Calculated effective electron mass, formation energy, effective hole mass and density for crystals of space group C2 that contain selenium

Calculated with r2SCAN+D3(BJ) in the unnamed code, the effective electron mass, formation energy, effective hole mass and density of 6 crystals of space group C2 that contain selenium are collected in the table below. These results do not establish that all of the crystals can be made, and some exist only on paper.

```
crystal	electron mass (mₑ)	formation energy (eV/atom)	hole mass (mₑ)	density (g/cm³)
In2Cu2SeS3	0.070	-0.65	0.3	5.1
TeSe5	0.191	0.00	0.3	5.1
TeSe11	0.217	0.00	0.4	5.0
GaPSe2S2	0.710	-0.47	0.7	3.7
GaAg2BSe2S2	0.179	-0.43	0.7	5.4
ScPSe2S2	0.968	-0.94	1.2	3.4
```

Where the effective electron mass is larger, the density tends to be lower. Compared with In2Cu2SeS3, GaAg2BSe2S2 has the larger effective electron mass (0.179 mₑ against 0.070 mₑ), yet its density, at 5.4 g/cm³ against 5.1 g/cm³, is higher. Density ranges from 3.4 g/cm³ for ScPSe2S2 to 5.4 g/cm³ for GaAg2BSe2S2.